We have now calculated the defect formation energy, maximum shift of a host atom and gap between filled and empty levels for 8 niobium interstitials, using PBEsol in VASP, and the results are collected in the table.

```
crystal    crystal structure                                                                    defect  defect formation energy (eV)  max. shift of a host atom (Å)  gap between filled and empty levels (eV)
Sc2TaNbO8                 P2                                         Nb interstitial, cell of 25 atoms                          3.40                          0.185                                     0.000
YNbGe2O8                 I-4                                         Nb interstitial, cell of 25 atoms                          3.33                          2.290                                     0.000
Na2TaNbO6                 C2                                         Nb interstitial, cell of 31 atoms                          3.31                          2.674                                     0.431
Y2TaNbO8                  C2                                         Nb interstitial, cell of 25 atoms                          3.17                          0.274                                     0.145
YScNb2O8                  P2                                         Nb interstitial, cell of 25 atoms                          2.84                          0.260                                     0.035
Ta3NbO10                Amm2                                         Nb interstitial, cell of 29 atoms                          2.65                          0.620                                     0.030
LaNbO4                I4_1/a                                         Nb interstitial, cell of 25 atoms                          2.60                          0.326                                     0.173
TaNbO5                  Amm2  Nb interstitial, +1% biaxial strain in the (001) plane, cell of 29 atoms                          1.37                          1.022                                     0.000
```

Put side by side, the gap between filled and empty levels and maximum shift of a host atom values show no clear pattern. None of the other crystals reaches the maximum shift of a host atom of the Nb interstitial in Na2TaNbO6, which is 2.674 Å, and none goes below that of the Nb interstitial in Sc2TaNbO8, which is 0.185 Å.